PET-OMat-S calculations with UPET were performed for 9 crystals of space group P-4m2, and the resulting density and volume per atom are given in the table. The mean atomic mass column is determined by the formula of each crystal, not by the calculations.

| crystal | mean atomic mass (u) | density (g/cm³) | volume per atom (Å³) |
|---|---|---|---|
| FeCo4Ni3 | 58.5 | 8.886 | 10.9 |
| Sc2Ni3Ru3C2 | 59.3 | 7.840 | 12.6 |
| GeSnC2 | 53.8 | 6.282 | 14.2 |
| AlIn5N6 | 57.1 | 6.301 | 15.0 |
| SiGe2C | 46.3 | 4.587 | 16.8 |
| ZnBeS2 | 34.6 | 3.344 | 17.2 |
| TiSi3O8 | 21.7 | 1.892 | 19.0 |
| LaY3Al8 | 51.8 | 4.106 | 20.9 |
| Sr3Zr3In2C2 | 79.0 | 5.439 | 24.1 |

In most cases, the volume per atom is smaller where the density is higher. One counterexample is found in Sr3Zr3In2C2, whose density is higher than that of ZnBeS2 (5.439 g/cm³ against 3.344 g/cm³) while its volume per atom is larger (24.1 Å³ against 17.2 Å³). The higher density of Sr3Zr3In2C2 compared with ZnBeS2, despite its larger volume per atom, is accounted for by its mean atomic mass, which is 79.0 u against 34.6 u. Among the crystals listed, Sr3Zr3In2C2 exhibits the largest volume per atom, at 24.1 Å³, while FeCo4Ni3 exhibits the smallest, at 10.9 Å³.